### Crystals that contain tantalum: formation energies

Using PBE as implemented in GPAW, the formation energies were computed for 17 crystals that contain tantalum. The table summarizes these values. While the other quantities were calculated, the mean atomic mass is obtained simply from the formula.

```
crystal             formation energy (eV/atom)  mean atomic mass (u)
ZrHfTaNbO8 (Cmm2)                       −2.935                    56
Ta3SbO10 (Pm)                           −2.402                    59
Ta3VS10 (P4mm)                          −0.488                    65
BaSr2Ta3O9 (Cmmm)                       −2.841                    67
TiTaAlC (P-3m1)                         −0.676                    67
Ti2Ta3NbC6 (Pm)                         −0.773                    67
TaIrO4 (Cmmm)                           −1.770                    73
TaBiO4 (Cmmm)                           −2.056                    76
TaMoN2 (P-3m1)                          −0.659                    76
Ta3Al5 (P4/mmm)                         −0.226                    85
TaCo3 (R-3m)                            −0.237                    89
TaNbAsP (Cm)                            −0.806                    95
TaGa6W (C2/m)                           −0.009                    98
TaWN2 (P-3m1)                           −0.556                    98
TaWPC (P3m1)                             0.121                   102
TaSi (I-4m2)                             0.148                   105
TaHg3 (Cu3Au type)                       0.412                   196
```

The formation energy ranges from −2.935 eV/atom for ZrHfTaNbO8 to 0.412 eV/atom for TaHg3. Crystals with a higher mean atomic mass tend to have a higher formation energy as well, although the relation is not strict. The comparison of TaBiO4 with Ta3VS10 runs against this pattern. Although TaBiO4 has a higher mean atomic mass (76 u versus 65 u), its formation energy of −2.056 eV/atom is lower than that of Ta3VS10 (−0.488 eV/atom).